Below are 8 crystals that contain selenium. Their formation energy, effective hole mass and band gap were computed at the r2SCAN+D3(BJ) level with GPAW. The mean atomic mass is not a calculated result. It follows directly from the chemical formula.

| crystal | formation energy (eV/atom) | hole mass (mₑ) | band gap (eV) | mean atomic mass (u) |
|---|---|---|---|---|
| Hf3Se2S4 (P-1) | -1.7877 | 0.74 | 1.14 | 91.29 |
| Mo4Te2SeS5 (Cm) | -0.8262 | 1.02 | 0.80 | 73.19 |
| Ga4TeSe3 (P2/m) | -0.6070 | 0.29 | 1.11 | 80.43 |
| Ga4TeSe3 (P3m1) | -0.5998 | 0.29 | 1.04 | 80.43 |
| Ga2In6Te3Se5 (Pm) | -0.5494 | 0.21 | 0.59 | 100.38 |
| MoTeSe (P6_3mc) | -0.5214 | 1.07 | 0.79 | 100.84 |
| CdHgSeS (P3m1) | -0.5149 | 0.13 | 0.33 | 106.01 |
| Ga3InTe2SeS (Cm) | -0.5058 | 0.37 | 0.67 | 86.28 |

- There is a general trend between the formation energy and the band gap. It is not strict, but a higher formation energy mostly means a smaller band gap.
- An exception to the trend: Ga4TeSe3 (P2/m) has a higher formation energy than Mo4Te2SeS5 (-0.6070 eV/atom against -0.8262 eV/atom), but a larger band gap (1.11 eV against 0.80 eV).
- For Hf3Se2S4 the band gap is 1.14 eV, the largest value in the table. For CdHgSeS it is 0.33 eV, the smallest value.